# Calculated change in volume per atom and distance to the site's neighbours of sulfur-doped crystals that contain germanium

The change in volume per atom and distance to the site's neighbours of 7 sulfur-doped crystals that contain germanium follow, all computed in GPAW 26.7.0 with PBEsol.

```
crystal	crystal structure	defect	change in volume (%)	mean distance to neighbours (Å)
Si3Ge3N8	Pm	S-doped, cell of 28 atoms	4.501	2.19
GeO2	I4_1/amd	S-doped, cell of 30 atoms	3.846	2.22
Si4Ge3C	Amm2	S-doped, cell of 32 atoms	3.352	2.67
Si2GeN4	Pm	S-doped, cell of 28 atoms	2.384	2.27
Ge	diamond	S-doped, cell of 54 atoms	0.652	2.52
SiGe	R-3m	S-doped, cell of 32 atoms	-0.315	2.49
GeTe	R3m	S-doped, cell of 32 atoms	-1.113	2.88
```

The change in volume per atom is largest for S-doped Si3Ge3N8, at 4.501 %, and smallest for S-doped GeTe, at −1.113 %. A larger distance to the site's neighbours mostly comes with a smaller change in volume per atom. Compare S-doped Si4Ge3C with S-doped SiGe: the distance to the site's neighbours of S-doped Si4Ge3C is larger at 2.67 Å (against 2.49 Å), but its change in volume per atom of 3.352 % is larger than the −0.315 % of S-doped SiGe.